For 12 single layers that contain phosphorus, the table shows energy above the bulk and mean nearest-neighbour distance. These are results of PET-MAD-S 1.6+D3(BJ) calculations run in UPET.

| crystal | energy above the bulk (J/m²) | mean nearest-neighbour distance (Å) |
|---|---|---|
| B4PN3 | 0.3 | 1.509 |
| Ti2AsPCl2 | 0.4 | 2.443 |
| AgBiP2Se6 | 0.3 | 2.334 |
| Be2PI | 0.3 | 2.185 |
| MoPBr | 0.6 | 2.484 |
| Li2Mo6P3Cl3 | 0.4 | 2.523 |
| As4P3Br3 | 0.3 | 2.477 |
| ScAgP2S6 | 0.3 | 2.160 |
| P2S3 | 0.3 | 2.122 |
| SiP2 | 0.3 | 2.247 |
| AgBiPCl | 0.8 | 2.622 |
| As5P | 0.5 | 2.394 |

- Of the crystals listed, AgBiPCl has the largest mean nearest-neighbour distance (2.622 Å). The smallest belongs to B4PN3 (1.509 Å).
- Crystals with a higher energy above the bulk mostly have a larger mean nearest-neighbour distance as well.
- As5P goes against this. Its energy above the bulk is higher than that of As4P3Br3 (0.5 J/m² against 0.3 J/m²), yet its mean nearest-neighbour distance is smaller (2.394 Å against 2.477 Å).